The table below contains 13 crystals of space group P3m1. For each of them it gives the density and formation energy, which were calculated with SevenNet-0 using SevenNet 0.13.0. Calculations of this kind do not show whether all of these crystals can be made, and some of them exist only on paper.

```
crystal      density (g/cm³)  formation energy (eV/atom)
ZrHfNbN3               9.572                       -1.49
YBiO3                  7.730                       -2.35
BaGaSn4                6.348                       -0.32
Zn2CdO3                5.820                       -1.29
YInN2                  5.569                       -0.74
AlGaInN3               5.500                       -0.55
MgCdCu2O4              5.395                       -1.10
BeCd3Te2Se2            5.355                       -0.44
AlIn2As3               4.837                       -0.30
MgZn2Te3               4.781                       -0.63
MgCuO2                 4.178                       -1.54
LiGaO2                 4.046                       -1.88
Al5GaN6                3.691                       -1.29
```

The formation energy does not follow the density in any clear way here. The density ranges from 3.691 g/cm³ for Al5GaN6 to 9.572 g/cm³ for ZrHfNbN3.